Calculated values of effective electron mass and band gap are given below for 11 crystals of space group Fmm2. All calculations used PBE and were run in VASP. Band gaps calculated with PBE are usually smaller than measured ones.

| crystal | electron mass (mₑ) | band gap (eV) |
|---|---|---|
| Al8Bi2Sb3As3 | 0.057 | 0.489 |
| Zn2Cd2TeSe3 | 0.064 | 0.605 |
| Zn2Cd2Se3S | 0.085 | 0.801 |
| YScAl2In4N8 | 0.106 | 0.453 |
| K2Au2I3Br3 | 0.186 | 0.553 |
| Cd3Br3ClF2 | 0.281 | 1.879 |
| Cd3BrCl3F2 | 0.316 | 2.286 |
| SiSnSe4 | 0.414 | 0.981 |
| Cs2SnI3Cl3 | 0.422 | 0.846 |
| ZrSi3O8 | 0.733 | 4.825 |
| Sc2Ag2TeSe3 | 1.235 | 1.349 |

ZrSi3O8 shows the largest band gap in the table, at 4.825 eV, whilst YScAl2In4N8 shows the smallest, at 0.453 eV. Crystals whose band gap is larger mostly show a larger effective electron mass as well. This does not hold for every pair. Cd3Br3ClF2 has the larger band gap (1.879 eV against 0.846 eV for Cs2SnI3Cl3), yet its effective electron mass is smaller: 0.281 mₑ against 0.422 mₑ.